### A comparison of minimum direct gap, electron affinity and ionisation energy across sheets that contain tin

Calculations with PBE0@PBE, performed in GPAW, provide the minimum direct gap, electron affinity and ionisation energy of the 7 sheets that contain tin gathered in the following table. All calculations start from crystal structures that were first relaxed with rev-vdW-DF2.

```
crystal              form  minimum direct gap (eV)  electron affinity (eV)  ionisation energy (eV)
SnSe             2 layers                     1.85                    2.98                     4.8
Sn2BiSb3Te8      2 layers                     1.05                    3.98                     5.0
SnPS3        single layer                     3.31                    3.51                     6.5
BaSnF4           2 layers                     5.17                    1.49                     6.7
PtSnS4           3 layers                     2.58                    4.61                     7.0
SnPbBr4          2 layers                     3.96                    3.66                     7.4
ZrSnF6           2 layers                     6.00                    1.47                     7.5
```

At one end of the range stands ZrSnF6, with a minimum direct gap of 6.00 eV, and at the other Sn2BiSb3Te8, with 1.05 eV. In most cases, a crystal with a higher ionisation energy than another also has a larger minimum direct gap. Among the departures from this tendency is Sn2BiSb3Te8. Its ionisation energy of 5.0 eV exceeds the 4.8 eV of SnSe, whereas its minimum direct gap (1.05 eV) is smaller than the 1.85 eV found for SnSe. Consider SnPbBr4 and ZrSnF6: their ionisation energies nearly coincide (7.4 eV and 7.5 eV), whereas the minimum direct gap is 3.96 eV for the former and 6.00 eV for the latter.